The table lists shear moduli for 18 crystals of three elements, calculated at the SevenNet-l3i5 level with SevenNet 0.13.0. The mean atomic mass is not a calculated result but follows from the formula.

| crystal | mean atomic mass (u) | shear modulus (GPa) |
|---|---|---|
| Sc6GaN7 (Immm) | 31.3 | 123.35 |
| MnCo9Pt2 (P-3m1) | 81.3 | 91.52 |
| CoNiPt6 (P4/mmm) | 161.0 | 78.83 |
| Zr2NbO6 (Immm) | 41.3 | 78.42 |
| Ti2PBr (P-6m2) | 51.7 | 77.66 |
| Mo2AlC (P-6m2) | 57.7 | 74.38 |
| TaNbO4 (P2_1/c) | 56.3 | 72.56 |
| CoRuSi2 (P2_1) | 54.0 | 68.94 |
| Co4SiGe3 (Cm) | 60.2 | 64.52 |
| TiPtSi (Pnma) | 90.3 | 58.59 |
| Ga2CO (P3m1) | 41.9 | 53.50 |
| Hf3Mo3Sn2 (R32) | 132.6 | 45.95 |
| Au2C3I (R-3m) | 92.8 | 34.61 |
| Zn3PbS4 (Pm-3m) | 66.4 | 30.93 |
| Ge2SnS3 (P-3m1) | 60.0 | 28.98 |
| MgZn7Se8 (Pm) | 69.6 | 19.37 |
| InNi4Si (P-6m2) | 62.9 | 17.65 |
| Na6ZnAl2 (C2/m) | 28.6 | 6.67 |

Here the shear modulus does not follow the mean atomic mass in any evident way. Sc6GaN7 has the highest shear modulus (123.35 GPa), Na6ZnAl2 the lowest (6.67 GPa).